For 11 crystals that contain silicon, the shear modulus and bulk modulus were computed at the PET-OMat-S level in UPET and are listed here. The column for mean atomic mass came from the formula alone, not from the calculations.

```
crystal,structure,shear modulus (GPa),bulk modulus (GPa),mean atomic mass (u)
V3MnFe4Co4Si4,P-43m,99.59,224.54,49
TiW3Si8,Immm,143.43,195.45,69
CoPt2IrSi4,Pm,87.49,190.35,94
ZrTiPt2Si2,Pmn2_1,90.01,184.03,98
MoSiGe,I4mm,140.83,174.95,66
Co2NiPtSi8,P2/m,43.84,163.54,50
ZrTiSi2,Pmmm,34.13,114.68,49
Si11C,R3,63.13,94.18,27
SiGe,Imm2,52.99,72.20,50
CdCu2SiS4,Aem2,22.85,58.77,49
BaSi2,P4_332,22.91,50.53,64
```

As a tendency, a higher bulk modulus went with a higher shear modulus in this table. Comparing CoPt2IrSi4 with MoSiGe gave an exception. CoPt2IrSi4 had a higher bulk modulus, 190.35 GPa against 174.95 GPa, and still a shear modulus that was lower, 87.49 GPa against 140.83 GPa.

We saw the same kind of deviation for Co2NiPtSi8 and Si11C. Here Co2NiPtSi8 showed the higher bulk modulus (163.54 GPa, compared with 94.18 GPa for Si11C), but the shear modulus computed for Co2NiPtSi8, 43.84 GPa, was lower than the 63.13 GPa computed for Si11C. The mean bulk modulus was 192.81 GPa among the 3 crystals that contain cobalt and 118.10 GPa among the rest. At the top of the range for bulk modulus was V3MnFe4Co4Si4 with 224.54 GPa. At the bottom was BaSi2 with 50.53 GPa.